Calculations with LDA in CP2K 2026.2 give the mean nearest-neighbour distance and shear modulus of the 17 crystals of space group P-43m listed in the table below.

\begin{tabular}{lrr}
\hline
crystal & mean nearest-neighbour distance (Å) & shear modulus (GPa) \\
\hline
Si3C5 & 1.72 & 235.8 \\
Al4AsP3 & 2.37 & 47.6 \\
Ga4SbAs3 & 2.47 & 40.2 \\
Al4SbAs3 & 2.48 & 39.6 \\
Al3GaSb4 & 2.63 & 32.8 \\
Hg4Te3S & 2.66 & 11.5 \\
Ge5C3 & 2.05 & 113.7 \\
Si7C & 2.11 & 77.9 \\
Ga3InP4 & 2.37 & 48.6 \\
In4Sb3P & 2.66 & 24.1 \\
Si3Sn5 & 2.60 & 38.3 \\
Hg4TeS3 & 2.57 & 14.1 \\
Sc3AlN4 & 1.98 & 51.0 \\
Sn5C3 & 2.28 & 52.6 \\
Al4Sb3As & 2.54 & 34.4 \\
Si5C3 & 1.97 & 127.6 \\
Zn4SeS3 & 2.32 & 35.7 \\
\hline
\end{tabular}

The shear modulus tends to run against the mean nearest-neighbour distance. Crystals whose mean nearest-neighbour distance is larger mostly show a lower shear modulus, though not in every case. One departure from the rule is found in Ga4SbAs3, whose mean nearest-neighbour distance of 2.47 Å is larger than the 2.32 Å of Zn4SeS3, while its shear modulus of 40.2 GPa is higher than the 35.7 GPa of Zn4SeS3. Along the series Si5C3 1.97 Å, Ge5C3 2.05 Å, Sn5C3 2.28 Å, in which a single element moves down its group, the mean nearest-neighbour distance goes up with every step.